Set out below are the distance to the site's neighbours, change in volume per atom and maximum gap near the Fermi level of 13 indium-doped crystals. Every value was calculated with VASP, using PBEsol.

```
crystal    crystal structure                      defect  mean distance to neighbours (Å)  change in volume (%)  max. gap near the Fermi level (eV)
ZnSe                  P6_3mc  In-doped, cell of 36 atoms                           2.6807                  2.48                                0.97
Si5SnC6                 P3m1  In-doped, cell of 48 atoms                           2.1245                 −0.19                                0.51
MgZnO2                  C2/m  In-doped, cell of 36 atoms                           2.1966                  3.37                                1.82
MgSiN2                  P3m1  In-doped, cell of 36 atoms                           2.0925                  2.26                                1.33
AlGa3O6                   R3  In-doped, cell of 40 atoms                           2.1268                  2.93                                2.89
ZnCO3                   R-3c  In-doped, cell of 40 atoms                           2.2937                  3.94                                2.66
BaSrTi2O6               P4mm  In-doped, cell of 40 atoms                           2.1165                  2.71                                2.26
Al2CdSO3                R-3m  In-doped, cell of 28 atoms                           2.2300                  0.74                                1.05
Al2AsP                  P3m1  In-doped, cell of 36 atoms                           2.5614                  1.12                                1.54
MgZn2CdS4               P3m1  In-doped, cell of 32 atoms                           2.5455                  1.14                                1.55
ZnAg2GeS4                I-4  In-doped, cell of 32 atoms                           2.4478                  1.52                                0.76
SiC                   P6_3mc  In-doped, cell of 48 atoms                           2.1167                  1.99                                1.42
ZnCu2O4             I4_1/amd  In-doped, cell of 28 atoms                           2.0704                  2.50                                0.28
```

Within this table, the change in volume per atom and the distance to the site's neighbours show no clear relation to one another.